The table lists formation energy and minimum direct gap for 10 crystals of space group P2_1/c, calculated at the PBEsol level with GPAW. Unlike the other columns, the mean atomic mass follows directly from the formula.

```
crystal    formation energy (eV/atom)  minimum direct gap (eV)  mean atomic mass (u)
LuPO4                           −2.97                      5.7                 44.99
SiP2O7                          −2.27                      5.3                 20.20
CaLa2ZrO6                       −3.37                      3.1                 50.51
Zn3Sb2O8                        −1.32                      1.2                 43.67
CaMgO4                          −1.86                      3.6                 21.40
IrAs2                           −0.49                      1.0                114.02
HgPtO2                          −0.41                      1.0                106.92
TiO2                            −3.09                      2.3                 26.62
ZrHfS4                          −1.50                      0.3                 66.33
BaSnS2                          −1.34                      1.7                 80.04
```

A larger minimum direct gap generally goes with a lower mean atomic mass across these crystals. The tendency does not hold for LuPO4 and CaMgO4. With a larger minimum direct gap (5.7 eV against 3.6 eV), LuPO4 still has a higher mean atomic mass (44.99 u against 21.40 u). For the 7 crystals that contain oxygen, the mean minimum direct gap comes to 3.2 eV, while the other crystals give 1.0 eV. The minimum direct gap ranges from 0.3 eV for ZrHfS4 to 5.7 eV for LuPO4.